This entry collects work function and density of states near the Fermi level for 15 films with (001) faces. None of the values is measured: I calculated all of them in CP2K 2026.2 with rev-vdW-DF2. The structures used here had been relaxed beforehand with PBE, not with the method of the calculations themselves.

\begin{tabular}{lrrrr}
\hline
crystal & crystal structure & film & work function (eV) & DOS within 0.2 eV of the Fermi level (states/eV per atom) \\
\hline
PtW(001) & Pmma & 15.0 Å & 5.42 & 0.76 \\
PdSe2(001) & Pa-3 & 6.3 Å & 5.27 & 0.25 \\
IrRu(001) & Pmmn & 14.2 Å & 5.05 & 1.23 \\
TiSi2(001) & Cmcm & 12.5 Å & 4.72 & 0.29 \\
PdSi(001) & Pnma & 12.4 Å & 4.62 & 0.48 \\
Ta2NbSi6(001) & C222 & 13.2 Å & 4.56 & 0.68 \\
HfTiSi4(001) & C2/m & 21.7 Å & 4.49 & 0.22 \\
TiVSi4(001) & P2/c & 8.1 Å & 4.46 & 0.64 \\
Ti2Pd3(001) & Cmcm & 4.6 Å & 4.37 & 0.90 \\
AuSn4(001) & Ccce & 13.3 Å & 4.34 & 0.56 \\
TiCoSi(001) & Pnma & 3.4 Å & 3.92 & 1.17 \\
Nb(001) & bcc & 16.5 Å & 3.74 & 1.24 \\
BaAgO2(001) & Cmcm & 6.6 Å & 3.72 & 0.43 \\
ZrHfN2(001) & Pmmn & 16.5 Å & 3.53 & 0.33 \\
TiN(001) & rock salt & 14.9 Å & 3.18 & 0.48 \\
\hline
\end{tabular}

- I find no clear connection between density of states near the Fermi level and work function among these crystals.
- No crystal here exceeds the density of states near the Fermi level of Nb(001), which is 1.24 states/eV per atom, and none falls below that of HfTiSi4(001), which is 0.22 states/eV per atom.
- A near match in density of states near the Fermi level (1.23 states/eV per atom for IrRu(001), 1.24 states/eV per atom for Nb(001)) does not bring a match in work function, which is 5.05 eV and 3.74 eV respectively.